# Calculated band gap and mean nearest-neighbour distance for a set of crystals that contain cadmium

The table below lists the band gap and mean nearest-neighbour distance of 14 crystals that contain cadmium. All values were calculated with r2SCAN in VASP 6.6.1.

| crystal | structure | band gap (eV) | mean nearest-neighbour distance (Å) |
|---|---|---|---|
| HfCdO3 | R-3 | 3.56 | 2.078 |
| CdP4 | P4_12_12 | 1.35 | 2.279 |
| Cd5SeS4 | R3m | 1.18 | 2.556 |
| Cd2PI | P3m1 | 0.45 | 2.611 |
| Cd2TeSe | Ima2 | 0.77 | 2.708 |
| Cd2TeSe | C2 | 0.96 | 2.711 |
| Cd4Te3Se | R3m | 0.78 | 2.769 |
| BaSrCd4As4 | P-3m1 | 0.65 | 2.846 |
| Al2Cd | I4/mmm | 0.00 | 2.854 |
| Li2InCd | Heusler | 0.00 | 2.878 |
| Cs2CdPbCl6 | P4/mmm | 1.67 | 2.887 |
| La2CdRh2 | P4/mbm | 0.00 | 2.905 |
| CaCd2 | P6/mmm | 0.00 | 3.043 |
| Mg6InCd | P-6m2 | 0.00 | 3.101 |

The largest mean nearest-neighbour distance in the table belongs to Mg6InCd, with 3.101 Å. The smallest mean nearest-neighbour distance is that of HfCdO3, with 2.078 Å. A larger band gap is, for the most part, accompanied by a smaller mean nearest-neighbour distance. A counterexample is provided by Cs2CdPbCl6 and Cd2PI. With a band gap of 1.67 eV, Cs2CdPbCl6 exceeds the 0.45 eV of Cd2PI in this respect, yet its mean nearest-neighbour distance is larger: 2.887 Å, as opposed to 2.611 Å for Cd2PI.